For 8 crystals that contain iron, the table shows the mean nearest-neighbour distance, maximum atomic spin moment, formation energy and density. These were obtained from PBEsol calculations in SIESTA.

```
crystal    structure  mean nearest-neighbour distance (Å)  max. spin moment of an atom (μB)  formation energy (eV/atom)  density (g/cm³)
MnFe2BiO6         R3                               1.9734                              3.82                     −1.4076              6.9
TaFeO4          C2/m                               1.9069                              4.02                     −2.2682              6.5
SrFePbBi      I4/mmm                               2.9857                              2.49                     −0.0988              8.5
FePb2O3         Immm                               2.1375                              2.74                     −1.1045              9.5
FeCo2Pd5          Pm                               2.5615                              3.01                      0.0059             11.0
Sr2CdFeO4     I4/mmm                               2.1181                              2.77                     −2.1385              6.0
FeP             Pnma                               2.2134                              0.62                     −0.7087              6.5
LaAl2FeO6      Fm-3m                               2.0073                              3.84                     −2.6294              5.6
```

Of all crystals in the table, TaFeO4 has the largest maximum atomic spin moment, at 4.02 μB. The smallest maximum atomic spin moment belongs to FeP, at 0.62 μB. In most cases, a larger maximum atomic spin moment goes with a smaller mean nearest-neighbour distance. FeCo2Pd5 and FePb2O3 go against this tendency. The maximum atomic spin moment of FeCo2Pd5 is larger, 3.01 μB against 2.74 μB. Yet its mean nearest-neighbour distance is larger, 2.5615 Å against 2.1375 Å. If only the 5 crystals that contain oxygen are counted, the mean maximum atomic spin moment is 3.44 μB. The other crystals give a mean of 2.04 μB.